Calculated maximum atomic spin moment and mean nearest-neighbour distance for crystals of space group C2/m that contain oxygen

With PBE in SIESTA 5.4.2, we calculate the maximum atomic spin moment and mean nearest-neighbour distance of 13 crystals of space group C2/m that contain oxygen and list them below.

| crystal | max. spin moment of an atom (μB) | mean nearest-neighbour distance (Å) |
|---|---|---|
| ZrV3O8 | 1.080 | 1.9422 |
| VMn3O8 | 2.684 | 1.8912 |
| Ti3NbO8 | 0.001 | 1.9838 |
| NaLiNi2O4 | 0.744 | 1.9963 |
| Mn2P2O7 | 4.622 | 1.6632 |
| Mn3WO8 | 3.047 | 1.9236 |
| Li2IrO3 | 0.537 | 1.8971 |
| Mn3CrO8 | 2.542 | 1.8923 |
| MnCuO2 | 3.724 | 1.8821 |
| HfTi2NbO8 | 0.217 | 2.0099 |
| CrPtO2 | 2.566 | 1.9917 |
| CuCrO2 | 2.639 | 1.9036 |
| Ca2VPtO6 | 0.908 | 2.0546 |

The maximum atomic spin moment and the mean nearest-neighbour distance mostly move in opposite directions in this table. The tendency fails for CrPtO2 against Li2IrO3: the maximum atomic spin moment of CrPtO2 is larger (2.566 μB versus 0.537 μB), and still its mean nearest-neighbour distance is larger (1.9917 Å versus 1.8971 Å). The mean maximum atomic spin moment comes to 3.324 μB for the 5 crystals that contain manganese, against 1.087 μB for the rest. We find the largest maximum atomic spin moment for Mn2P2O7, at 4.622 μB, and the smallest maximum atomic spin moment for Ti3NbO8, at 0.001 μB. Keep in mind that calculations like these do not reveal whether the crystals can all be made. Some of them exist only on paper.